The table covers 8 crystals that contain indium. Their estimated Vickers hardness and minimum optical phonon frequency were obtained from calculations with PET-OMat-S in UPET 0.3.1.

| crystal | estimated Vickers hardness (GPa) | min. optical phonon at Γ (cm⁻¹) |
|---|---|---|
| In4Sb2AsP (R3m) | 3.0 | 24.74 |
| Ga5InSb3P3 (Cm) | 4.9 | 43.25 |
| AlIn3P4 (P-43m) | 5.2 | 64.18 |
| Al5InAs4P2 (Pmm2) | 5.9 | 51.69 |
| In6PN5 (P3m1) | 6.4 | 35.94 |
| In6PN5 (Cm) | 6.6 | 52.39 |
| InB2Sb2As (Imm2) | 7.2 | 68.73 |
| Ga3InN4 (P3m1) | 13.0 | 78.97 |

Where the estimated Vickers hardness is higher, the minimum optical phonon frequency is usually higher too. The trend does not hold for In6PN5 (P3m1) compared with AlIn3P4. With an estimated Vickers hardness of 6.4 GPa against 5.2 GPa, In6PN5 (P3m1) still has the lower minimum optical phonon frequency, 35.94 cm⁻¹ against 64.18 cm⁻¹.